### Band gaps of crystals of space group R3m

Listed are 8 crystals of space group R3m together with their band gaps. The values were calculated in tblite with GFN1-xTB. The calculations start from structures that had already been relaxed at the PBE level. Unlike the other columns, the mean atomic mass is obtained from the formula alone and not from the calculations.

```
crystal,band gap (eV),mean atomic mass (u)
Si4GeSnC4,0.000,35.17
Si7Ge2Sn,0.000,46.06
TiSi4C5,0.479,22.03
ZrSi4C5,1.068,26.36
B4AsPN2,0.287,22.14
HfSi4C5,1.404,35.09
Si7Ge4C3,0.000,37.37
Si4Ge5Sn,0.000,59.42
```

For TiSi4C5 0.479 eV, ZrSi4C5 1.068 eV, HfSi4C5 1.404 eV, which differ only by one element moving down a group of the periodic table, the band gap is larger at each successive step. For most pairs of crystals in the table, the one with the larger band gap has the lower mean atomic mass. HfSi4C5 and TiSi4C5 illustrate that the relation is not strict: HfSi4C5 has the larger band gap of the two (1.404 eV against 0.479 eV), yet the higher mean atomic mass (35.09 u against 22.03 u). Of the crystals listed, 4 contain germanium. Their band gap averages 0.000 eV, while the remaining crystals average 0.809 eV.